**Electron affinity and ionisation energy computed for films that contain aluminium**

This section treats 13 films that contain aluminium. The table gives their electron affinity and ionisation energy, each computed with PBEsol in GPAW.

```
crystal          crystal structure    film  electron affinity (eV)  ionisation energy (eV)
AlSb(10-10)               wurtzite   3.8 Å                    3.22                   5.135
Sc2AlN3(010)                  C2/c  13.9 Å                    3.55                   3.952
Al3InAs4(010)                   Cm   4.1 Å                    3.78                   5.531
AlIn5N6(10-10)                P31m  10.4 Å                    4.80                   5.413
AlIn2Cu3O6(100)               C2/m   7.0 Å                    5.49                   5.660
AlIn2Sb2As(010)               Imm2  19.9 Å                    4.25                   4.608
Al2O3(010)                    Pbcn   7.2 Å                    3.97                   6.383
AlGaS3(100)                   C2/m   7.6 Å                    5.49                   6.211
AlInTe3(0001)                  R-3   6.5 Å                    4.75                   5.091
YAl2N3(110)                 Cmc2_1  15.0 Å                    1.62                   3.792
AlBiO3(11-20)                  R3c   5.4 Å                    2.14                   4.442
ScAlN2(11-20)                 R-3m   9.1 Å                    2.95                   3.784
AlGa2SbAs2(100)             Pmn2_1   4.1 Å                    3.77                   5.229
```

The table shows a general tendency for the electron affinity to rise as the ionisation energy rises. One exception concerns Al3InAs4(010) and AlInTe3(0001): Al3InAs4(010) has the higher ionisation energy, 5.531 eV compared with 5.091 eV, but its electron affinity, 3.78 eV, is smaller than the 4.75 eV of AlInTe3(0001). If we separate the 4 crystals that contain nitrogen from the rest, their mean ionisation energy is 4.235 eV, against 5.366 eV for the remainder. Al2O3(010) shows the highest ionisation energy in the table (6.383 eV), while ScAlN2(11-20) shows the lowest (3.784 eV).